Calculated maximum atomic spin moment and maximum gap near the Fermi level (method HSE06@PBE, code GPAW 26.7.0) are tabulated for 7 bismuth-doped crystals. The structures used here come from an earlier relaxation with r2SCAN.

```
crystal	crystal structure	defect	max. spin moment of an atom (μB)	max. gap near the Fermi level (eV)
Mg2SiGeN4	P2_1	Bi-doped, cell of 32 atoms	0.237	1.35
Al2CdSe4	I-4	Bi-doped, cell of 35 atoms	0.213	1.71
SnSiO4	P2_1	Bi-doped, cell of 24 atoms	0.136	2.12
Si5GeN8	I-4	Bi-doped, cell of 56 atoms	0.132	2.16
BaZr2SnO6	Pmm2	Bi-doped, cell of 40 atoms	0.259	2.43
Ca2Br3Cl	Pm	Bi-doped, cell of 24 atoms	0.315	2.46
SrSnB2O6	R-3	Bi-doped, cell of 40 atoms	0.179	3.16
```

The largest maximum atomic spin moment belongs to Bi-doped Ca2Br3Cl and the smallest maximum atomic spin moment to Bi-doped Si5GeN8. There is no clear relation between maximum gap near the Fermi level and maximum atomic spin moment in this table. Crystals that contain silicon, 3 in total, average 0.168 μB in maximum atomic spin moment. The remaining crystals average 0.241 μB.